Computed distance to the site's neighbours and change in volume per atom across point defects in crystals that contain germanium

This brief covers 10 point defects in crystals that contain germanium. Their distance to the site's neighbours and change in volume per atom were calculated with PET-OMAD-S, run in UPET 0.3.1.

\begin{tabular}{lrrrr}
\hline
crystal & crystal structure & defect & mean distance to neighbours (Å) & change in volume (\%) \\
\hline
Si3Ge & Amm2 & As-doped, +0.75\% biaxial strain in the (11-20) plane, cell of 32 atoms & 2.445 & 0.0 \\
Pt4SiGe & C2/m & Ga-doped, cell of 24 atoms & 2.530 & 0.6 \\
Si5Ge & P-3m1 & Sb-doped, cell of 36 atoms & 2.563 & 1.3 \\
Si4GeSn3 & P2 & 6.25\% Bi & 2.790 & 2.7 \\
Ge7Sn & P3m1 & As-doped, cell of 32 atoms & 2.519 & -0.9 \\
Ti4Si3Ge & Cmmm & 12.5\% Sc & 2.800 & 1.9 \\
GeSn2C & P-4m2 & Al-doped, cell of 32 atoms & 2.275 & -1.9 \\
YAl2Ge2 & P-3m1 & Sb-doped, cell of 30 atoms & 2.712 & 2.0 \\
Zn3Pt3Ge2 & Pm & 8.33\% Mg & 2.706 & -0.2 \\
Si2GeC & R3m & 3.85\% Al, +0.5\% biaxial strain in the (0001) plane & 2.188 & 0.3 \\
\hline
\end{tabular}

The change in volume per atom and the distance to the site's neighbours broadly move together: crystals with a larger change in volume per atom generally have a larger distance to the site's neighbours. For Si2GeC with 3.85% Al and As-doped Ge7Sn the order is different: Si2GeC with 3.85% Al has the larger change in volume per atom (0.3 % versus -0.9 %), while its distance to the site's neighbours (2.188 Å) is smaller than that of As-doped Ge7Sn (2.519 Å). Ga-doped Pt4SiGe and Zn3Pt3Ge2 with 8.33% Mg also run against the tendency. The change in volume per atom of Ga-doped Pt4SiGe is larger (0.6 % versus -0.2 %), but its distance to the site's neighbours is smaller than that of Zn3Pt3Ge2 with 8.33% Mg (2.530 Å versus 2.706 Å). Splitting the table, the 6 crystals that contain silicon give a mean change in volume per atom of 1.1 %, and the rest give -0.2 %.